## Crystals of space group P4/mbm and their density and volume per atom

The table holds calculated density and volume per atom. It covers 13 crystals of space group P4/mbm. The calculations used MACE-MPA-0 in MACE. Unlike the other columns, the mean atomic mass follows from the formula.

```
crystal    density (g/cm³)  volume per atom (Å³)  mean atomic mass (u)
FeGePb               9.808                 18.94                   112
Y3Au2                8.507                 25.79                   132
Zr2InCo2             8.101                 17.02                    83
Nb3B2                7.785                 12.81                    60
SrHfO3               7.473                 13.96                    63
Sr2HfSnO6            6.848                 13.78                    57
AgNbO3               6.489                 12.73                    50
Sr2HfTiO6            6.323                 13.07                    50
Sr2GaSbO6            6.029                 12.75                    46
La2MgCu2             5.804                 24.56                    86
Sr2ZrSnO6            5.695                 14.03                    48
Sr2TiSnO6            5.627                 12.92                    44
NaNbO3               4.365                 12.47                    33
```

The density ranges from 4.365 g/cm³ for NaNbO3 to 9.808 g/cm³ for FeGePb. There is a positive tendency. Where the density is higher, the mean atomic mass is mostly higher too. An exception: Sr2HfSnO6 has a higher density than La2MgCu2 (6.848 g/cm³ against 5.804 g/cm³). Its mean atomic mass is lower all the same (57 u against 86 u). The atoms of La2MgCu2 are heavier on average, yet La2MgCu2 is less dense than Sr2HfSnO6. The reason is volume. The volume per atom is 24.56 Å³ for La2MgCu2 and 13.78 Å³ for Sr2HfSnO6. Density is mean atomic mass over volume per atom, so the larger volume decides it. The density increases step by step in Sr2TiSnO6 5.627 g/cm³, Sr2ZrSnO6 5.695 g/cm³, Sr2HfSnO6 6.848 g/cm³. Only one element changes, down the group.

These calculations do not show whether all of these crystals can be made. Some exist only on paper.